For 8 films with (100) faces the table gives mean nearest-neighbour distance, band gap and electron affinity. The numbers were calculated with PBEsol, run in VASP.

```
crystal        crystal structure    film  mean nearest-neighbour distance (Å)  band gap (eV)  electron affinity (eV)
PbO2(100)                 rutile  10.0 Å                                 2.15            0.5                     7.3
In5As2P3(100)              I-4m2   8.4 Å                                 2.55            1.0                     4.0
Ga2InP3(100)               I-4m2   7.9 Å                                 2.37            1.0                     4.2
MgHg4Te5(100)              I-4m2   6.9 Å                                 2.77            0.8                     4.2
Ag3PS4(100)               Pmn2_1   3.8 Å                                 2.16            1.8                     3.5
BiPO4(100)                  Cmcm  10.5 Å                                 1.68            3.2                     4.2
GaPO4(100)                   I-4   7.4 Å                                 1.59            3.2                     5.4
GaB2N3(100)                 Imm2   6.8 Å                                 1.58            2.0                     3.8
```

Knowing the electron affinity here tells you little about the band gap. PbO2(100) has the largest electron affinity in the table, 7.3 eV, while Ag3PS4(100) has the smallest, 3.5 eV.